Calculated distance to the site's neighbours, substitution energy and change in volume per atom for point defects in crystals that contain lithium

Here are 11 point defects in crystals that contain lithium with their distance to the site's neighbours, substitution energy and change in volume per atom. The values come from SevenNet-l3i5 calculations run in SevenNet 0.13.0.

| crystal | crystal structure | defect | mean distance to neighbours (Å) | substitution energy (eV) | change in volume (%) |
|---|---|---|---|---|---|
| LiPtF6 | R-3 | Sb-doped, cell of 32 atoms | 1.9201 | −6.76 | 2.13 |
| NaLiN2O6 | R-3 | Ca-doped, cell of 40 atoms | 2.3321 | −2.55 | 3.03 |
| SrLiTiH6 | F-43m | Pt-doped, cell of 36 atoms | 1.6648 | −1.62 | −1.57 |
| Li6LaYBi4 | P2/m | Se-doped, cell of 24 atoms | 3.1517 | −1.49 | −1.34 |
| LiPd7 | Fm-3m | Mg-doped, cell of 32 atoms | 2.7924 | −0.89 | 0.61 |
| Li2AgSn | F-43m | Au-doped, cell of 32 atoms | 2.8293 | −0.68 | −0.27 |
| Li2Se | antifluorite | Cl-doped, cell of 48 atoms | 2.7460 | −0.17 | −0.48 |
| LiFeP | P4/nmm | S-doped, cell of 24 atoms | 2.1859 | −0.09 | −0.59 |
| Li2GePbSe4 | I-4 | Sn-doped, cell of 32 atoms | 2.9661 | 0.43 | −0.07 |
| LiH | rock salt | Co-doped, cell of 54 atoms | 1.6121 | 0.75 | −1.14 |
| Li3PSe4 | I-42m | Zn-doped, cell of 32 atoms | 2.4996 | 0.95 | −0.68 |

The change in volume per atom and the distance to the site's neighbours don't appear to be related in any obvious way here. At the top end for distance to the site's neighbours is Se-doped Li6LaYBi4 with 3.1517 Å. At the bottom is Co-doped LiH with 1.6121 Å. Note on the defects: they are neutral, and the reference for added or removed atoms is the pure elements.